# Calculated longitudinal speed of sound, electronic permittivity and Debye temperature of crystals that contain aluminium

For 11 crystals that contain aluminium, the longitudinal speed of sound, electronic permittivity and Debye temperature given in the table were obtained from PBE calculations performed with the unnamed plane-wave code.

| crystal | structure | longitudinal speed of sound (km/s) | electronic relative permittivity | elastic Debye temperature (K) |
|---|---|---|---|---|
| ZnAlGaSe4 | I-4 | 3.898 | 6.9 | 258.3 |
| AlInP2 | P3m1 | 5.754 | 9.2 | 371.3 |
| Al3As2P | Imm2 | 6.323 | 9.0 | 424.1 |
| Al3As2P | I-4m2 | 6.326 | 9.0 | 424.2 |
| ScAlIn2N4 | P-42m | 6.466 | 6.7 | 459.0 |
| Al4AsP3 | Amm2 | 7.219 | 8.4 | 489.9 |
| ScAlGa4N6 | Cm | 7.466 | 5.9 | 594.5 |
| GaAlN2 | Cm | 8.470 | 5.2 | 724.8 |
| GaAlN2 | P3m1 | 8.476 | 5.2 | 724.9 |
| GaAlN2 | R-3m | 8.892 | 6.5 | 847.5 |
| Al2GaN3 | P3m1 | 9.023 | 5.0 | 777.5 |

The highest longitudinal speed of sound in the table is found for Al2GaN3, at 9.023 km/s, and the lowest for ZnAlGaSe4, at 3.898 km/s. In general, a higher longitudinal speed of sound goes along with a higher Debye temperature in this set. Not all pairs follow the trend. For Al2GaN3, the longitudinal speed of sound is higher than for GaAlN2 (R-3m) (9.023 km/s against 8.892 km/s), while the Debye temperature of Al2GaN3 (777.5 K) is lower than that of GaAlN2 (R-3m) (847.5 K). A mean longitudinal speed of sound of 8.132 km/s is found for the 6 crystals that contain nitrogen, against 5.904 km/s for the remaining crystals.